Surface energy, ionisation energy, electron affinity and mean nearest-neighbour distance for a set of films with (100) faces

I ran r2SCAN+D3(BJ)-ATM calculations in the unnamed plane-wave code for 12 films with (100) faces. The table gives the resulting surface energy, ionisation energy, electron affinity and mean nearest-neighbour distance for each of them.

```
crystal         crystal structure    film  surface energy (J/m²)  ionisation energy (eV)  electron affinity (eV)  mean nearest-neighbour distance (Å)
GaCuS2(100)                Pmn2_1   3.8 Å                  0.461                    5.35                     3.9                                 2.19
Ga2InAs3(100)                Imm2  10.2 Å                  0.754                    5.13                     4.0                                 2.46
ScHfTaO6(100)              P4_2nm   7.2 Å                  1.529                    7.94                     4.1                                 1.95
MgGeN2(100)                Pna2_1   8.3 Å                  1.991                    5.01                     3.3                                 1.84
Ag3AsS4(100)               Pmn2_1  15.5 Å                  0.444                    5.91                     4.6                                 2.30
SrCl2(100)                   Pnnm  13.2 Å                  0.363                    7.76                     2.0                                 2.85
HfO2(100)                P4_2/nmc  14.4 Å                  1.476                    6.00                     1.6                                 2.03
SrTiO3(100)                I4/mcm   5.6 Å                  1.240                    5.70                     2.2                                 1.96
BiVO4(100)               I4_1/amd  11.0 Å                  0.483                    7.64                     4.9                                 1.80
SrAlGaSe4(100)             P4/nbm  15.3 Å                  0.357                    6.34                     3.8                                 2.51
Al2O3(100)                   C2/m  11.6 Å                  0.953                    7.24                     1.9                                 1.78
AgSbS(100)                   Pnma  18.5 Å                  0.386                    4.79                     4.4                                 2.45
```

A larger mean nearest-neighbour distance tends to come with a lower surface energy here, although the pattern is not strict. Compare HfO2(100) with BiVO4(100): with mean nearest-neighbour distance values of 2.03 Å and 1.80 Å, the mean nearest-neighbour distance of HfO2(100) is larger. Its surface energy, however, is higher, at 1.476 J/m² against 0.483 J/m². Averaged over the 3 crystals that contain sulfur, the surface energy is 0.430 J/m², against 1.016 J/m² for the rest.